## Nitrogen vacancies in crystals that contain nitrogen: maximum gap near the Fermi level, outward shift of the neighbours and maximum shift of a host atom

Here are 8 nitrogen vacancies in crystals that contain nitrogen. For each one the table gives the maximum gap near the Fermi level, outward shift of the neighbours and maximum shift of a host atom. These are calculated values, from PBEsol runs in the unnamed code.

```
crystal     crystal structure                                                               defect  max. gap near the Fermi level (eV)  mean outward shift of neighbours (Å)  max. shift of a host atom (Å)
AlN                  wurtzite  N vacancy, +1% biaxial strain in the (0001) plane, cell of 35 atoms                                2.67                                 -0.03                           0.04
YN                   P6_3/mmc                                          N vacancy, cell of 47 atoms                                0.54                                  0.08                           0.10
Sc2GaIn2N5                 Cm                            N vacancy (site 2 of 5), cell of 29 atoms                                1.25                                  0.00                           0.12
Ge3N4                   Fd-3m                                          N vacancy, cell of 27 atoms                                0.80                                  0.00                           0.14
ScAlN2                 P4/mmm                  N vacancy (next to 4 Al and 2 Sc), cell of 31 atoms                                0.37                                  0.07                           0.19
Si3N4                  P6_3/m                            N vacancy (site 1 of 2), cell of 27 atoms                                1.23                                 -0.10                           0.20
LiGe2N3                Cmc2_1                            N vacancy (3-fold site), cell of 35 atoms                                1.29                                 -0.11                           0.23
Al3GaIn2N6                 Cm            N vacancy (next to 2 Al, 1 Ga and 1 In), cell of 35 atoms                                1.95                                 -0.02                           0.27
```

Of all the crystals here, the N vacancy in YN has the largest outward shift of the neighbours: 0.08 Å. At the other end sits the N vacancy in LiGe2N3, with -0.11 Å. Here outward shift of the neighbours and maximum gap near the Fermi level mostly move in opposite directions. A larger outward shift of the neighbours usually comes with a smaller maximum gap near the Fermi level. The N vacancy in AlN is an exception. Its outward shift of the neighbours is larger than that of the N vacancy in LiGe2N3 (-0.03 Å against -0.11 Å). Yet its maximum gap near the Fermi level is larger: 2.67 eV against 1.29 eV. The N vacancy in Al3GaIn2N6 and the N vacancy in Si3N4 also break the pattern. The N vacancy in Al3GaIn2N6 has the larger outward shift of the neighbours, at -0.02 Å against -0.10 Å. Yet its maximum gap near the Fermi level is larger: 1.95 eV against 1.23 eV.